We consider 7 crystals of space group Pnnm. Their lattice parameter a and band gap were computed in CP2K 2026.2 at the PBEsol level and are listed below.

| crystal | a (Å) | band gap (eV) |
|---|---|---|
| Cs2O | 6.4506 | 0.91 |
| ZnCl2 | 5.7041 | 3.10 |
| RuAs2 | 5.4786 | 0.48 |
| PtSe2 | 5.3997 | 0.00 |
| PdSe2 | 5.0694 | 0.00 |
| NiSe2 | 4.8925 | 0.00 |
| MnO2 | 4.3021 | 0.00 |

A trend is visible. Crystals with a larger band gap mostly show a larger lattice parameter a. ZnCl2 is an exception. Its band gap is larger than that of Cs2O (3.10 eV against 0.91 eV). Yet its lattice parameter a, 5.7041 Å, is smaller than that of Cs2O, 6.4506 Å. Going down the group in the series NiSe2 4.8925 Å, PdSe2 5.0694 Å, PtSe2 5.3997 Å, the lattice parameter a rises steadily. The lattice parameter a spans a range from 4.3021 Å for MnO2 to 6.4506 Å for Cs2O.